The 6 beryllium-doped crystals in the table come with their gap between filled and empty levels and change in volume per atom. These are r2SCAN+D3(BJ)-ATM results from the unnamed code.

| crystal | crystal structure | defect | gap between filled and empty levels (eV) | change in volume (%) |
|---|---|---|---|---|
| ZnS | wurtzite | Be-doped, cell of 36 atoms | 2.960 | −1.6 |
| BSb | zinc blende | Be-doped, cell of 32 atoms | 0.000 | 1.1 |
| LiZrAlPd | F-43m | Be-doped, cell of 32 atoms | 0.000 | −0.3 |
| ZnTe | zinc blende | Be-doped, cell of 32 atoms | 1.986 | −1.4 |
| MgSiP2 | I-42d | Be-doped, cell of 40 atoms | 1.612 | −1.9 |
| InCuSe2 | I-42d | Be-doped, cell of 32 atoms | 0.000 | −0.2 |

Be-doped BSb has the largest change in volume per atom here (1.1 %). Be-doped MgSiP2 has the smallest (−1.9 %). Crystals with a larger change in volume per atom mostly have a smaller gap between filled and empty levels. Be-doped ZnS and Be-doped MgSiP2 go against this tendency. Be-doped ZnS has the larger change in volume per atom (−1.6 % against −1.9 %), but its gap between filled and empty levels is larger (2.960 eV against 1.612 eV).